Table of point defects in crystals that contain copper with their distance to the site's neighbours and change in volume per atom

Here we compare 11 point defects in crystals that contain copper by their distance to the site's neighbours and change in volume per atom. All values come from calculations with PBEsol in the unnamed plane-wave code.

```
crystal      crystal structure                                              defect  mean distance to neighbours (Å)  change in volume (%)
Cu2O                     Pn-3m                          Bi-doped, cell of 24 atoms                            2.328                  5.94
Cu3PS4                  Pmn2_1                                            6.25% Sb                            2.474                  2.40
Al4CuPt3                    R3                                            6.25% Sn                            2.702                  1.92
LaYCu2Sb4                 P4mm                          Ba-doped, cell of 32 atoms                            3.370                  1.50
MgCu2SiS4               Pmn2_1                          Ga-doped, cell of 32 atoms                            2.267                  1.07
K5CuSb2                   R-3m  14.3% Pb, +1.2% biaxial strain in the (0001) plane                            2.944                  0.30
Co3Ni4Cu3                 P3m1                                            11.1% Fe                            2.454                  0.17
Zn2CuAs2O8                 P-1                                             12.5% N                            1.788                  0.12
Ni4CuAuSn2                R-3m                                            6.25% Co                            2.789                 -0.03
Cu3Pt               Cu3Au type                          Pd-doped, cell of 32 atoms                            2.590                 -0.11
In4CuAg3Te8                P-4                          Ge-doped, cell of 32 atoms                            2.755                 -0.40
```

The smallest distance to the site's neighbours belongs to Zn2CuAs2O8 with 12.5% N (1.788 Å), the largest distance to the site's neighbours to Ba-doped LaYCu2Sb4 (3.370 Å). We find no clear pattern between the change in volume per atom and the distance to the site's neighbours in these crystals.